The table gives calculated values for 11 crystals that contain aluminium. It shows the mean nearest-neighbour distance, minimum optical phonon frequency and formation energy. We used r2SCAN+D3(BJ)-ATM in the unnamed plane-wave code for all of them.

```
crystal	structure	mean nearest-neighbour distance (Å)	min. optical phonon at Γ (cm⁻¹)	formation energy (eV/atom)
YV2AlO8	I-4	1.793	-174	-2.89
La2YAl3O9	P-3m1	2.022	-164	-3.63
LaLuAl2O6	P4/mmm	1.996	-96	-3.55
AlGa2As2P	P3m1	2.401	64	-0.52
Al3CuP2Se2	P-4m2	2.375	64	-0.73
AlCdNO	Pmc2_1	1.916	71	-1.50
AlGaCu2S4	I-42m	2.274	93	-0.88
Al2AsP	Pmn2_1	2.384	97	-0.67
TiAl2Ag	P4/mmm	2.798	101	-0.27
Ba2AlSbO6	P4/mmm	2.124	116	-2.70
Al2Sn	antifluorite	2.862	164	0.40
```

The formation energy and the mean nearest-neighbour distance tend to rise together. A crystal with a higher formation energy usually has a larger mean nearest-neighbour distance too. Compare YV2AlO8 with La2YAl3O9. The formation energy is higher for YV2AlO8 (-2.89 eV/atom) than for La2YAl3O9 (-3.63 eV/atom). But the mean nearest-neighbour distance of YV2AlO8 (1.793 Å) is smaller than that of La2YAl3O9 (2.022 Å). The mean nearest-neighbour distance is largest for Al2Sn, at 2.862 Å. It is smallest for YV2AlO8, at 1.793 Å.

A negative value in this table marks an imaginary phonon frequency. If one appears, the structure is not stable in this form.